For 8 films that contain chlorine, I calculated the electron affinity and band gap with LDA in SIESTA. The results are in the table below. All structures had first been relaxed with PBE, and the calculations were made on those.

```
crystal              crystal structure                    film  electron affinity (eV)  band gap (eV)
Sr3Hg2PbCl12(11-20)                  –  8 Å, Hg at the surface                    4.03           2.42
Rb2TeCl6(111)                    Fm-3m                  18.3 Å                    3.70           2.57
Sr3Ge2PbCl12(11-20)                  –  8 Å, Ge at the surface                    3.42           3.02
YClO(100)                       P4/nmm                   5.9 Å                    3.36           3.21
SrPbCl4(11-20)                       –  8 Å, Pb at the surface                    3.07           3.24
Sr3Ca2PbCl12(11-20)                  –  8 Å, Ca at the surface                    2.41           3.69
Y2ClF(11-20)                       R3m                   5.5 Å                    2.24           0.16
Cs3ClO(010)                       Pnma                   6.7 Å                    0.37           1.35
```

There is no evident connection between the band gap and the electron affinity among these crystals. Taking separately the 4 crystals that contain lead, I find a mean band gap of 3.09 eV, compared with 1.82 eV for the other crystals.